### On the volume per atom and density of crystals of two elements

For 7 crystals of two elements, the volume per atom and density were computed with VASP using PBE. The values are collected in the table below. The column for mean atomic mass stands apart from the others, being derived from the formula rather than calculated.

\begin{tabular}{lrrr}
\hline
crystal & mean atomic mass (u) & volume per atom (Å³) & density (g/cm³) \\
\hline
GeSn2 (fluorite) & 103.3 & 28.7 & 6.0 \\
HfSi (zinc blende) & 103.3 & 27.7 & 6.2 \\
Bi3H (P6\_3/mmc) & 157.0 & 26.5 & 9.8 \\
In3P2 (P1) & 81.3 & 25.9 & 5.2 \\
Mg4Au (Cmmm) & 58.8 & 22.6 & 4.3 \\
LiF (Pnma) & 13.0 & 8.3 & 2.6 \\
NbB5 (P6/mmm) & 24.5 & 7.6 & 5.4 \\
\hline
\end{tabular}

Broadly speaking, volume per atom and mean atomic mass move together: the crystals whose volume per atom is larger mostly show a higher mean atomic mass. Counter to this trend, the volume per atom of GeSn2 (28.7 Å³) is larger than that of Bi3H (26.5 Å³), and yet the mean atomic mass of GeSn2 (103.3 u) is lower than that of Bi3H (157.0 u). No crystal in the table exceeds GeSn2 in volume per atom (28.7 Å³), and none falls below NbB5 (7.6 Å³).